### Calculated band gap, Young's modulus and elastic constant C44 of crystals that contain aluminium

The table lists the band gap, Young's modulus and elastic constant C44 of 7 crystals that contain aluminium, calculated with r2SCAN in the unnamed code.

```
crystal,band gap (eV),Young's modulus (GPa),C44 (GPa)
AlInAsP (P3m1),1.34,96,31
Sc2AlN3 (I4/mmm),0.67,406,196
AlInSbAs (P3m1),0.35,76,24
Al2Co (antifluorite),0.00,145,52
AlCoCuRu (P4mm),0.00,216,146
AlP (NiAs type),0.00,143,41
Al3AsN2 (I-4m2),0.00,188,100
```

Sc2AlN3 has the highest elastic constant C44 in the table, 196 GPa, and AlInSbAs the lowest, 24 GPa. The order by elastic constant C44 matches the order by Young's modulus without exception. Mean elastic constant C44: 52 GPa for the 3 crystals that contain arsenic, 109 GPa for the rest. Some of these crystals exist only on paper, and calculations like these do not show which of them can be made.